HSE06 calculations in VASP give the maximum atomic spin moment and gap between filled and empty levels of the 9 point defects in crystals that contain sulfur listed here. Before these calculations, all structures had been relaxed with PBEsol.

```
crystal    crystal structure                               defect  max. spin moment of an atom (μB)  gap between filled and empty levels (eV)
Bi2S3                      –                       4.76% P, sheet                              0.15                                       0.3
Ga4Se3S                    –    Cd-doped, sheet, cell of 32 atoms                              0.17                                       0.8
BaZrS3                  Pnma                             4.17% Cl                              0.17                                       0.0
Zr3Se2S4                   –  Se vacancy, sheet, cell of 26 atoms                              0.20                                       0.4
SnS2                   Fd-3m            P-doped, cell of 24 atoms                              0.31                                       0.5
MgZn2CdS4               Amm2           Bi-doped, cell of 32 atoms                              0.33                                       0.9
MgCd2S3                 P3m1           As-doped, cell of 24 atoms                              0.35                                       0.0
K6ZnS4                P6_3mc                             12.5% As                              0.36                                       0.0
CsCSN                   Pnma           Ga-doped, cell of 32 atoms                              0.58                                       2.3
```

No clear link between gap between filled and empty levels and maximum atomic spin moment appears in these data.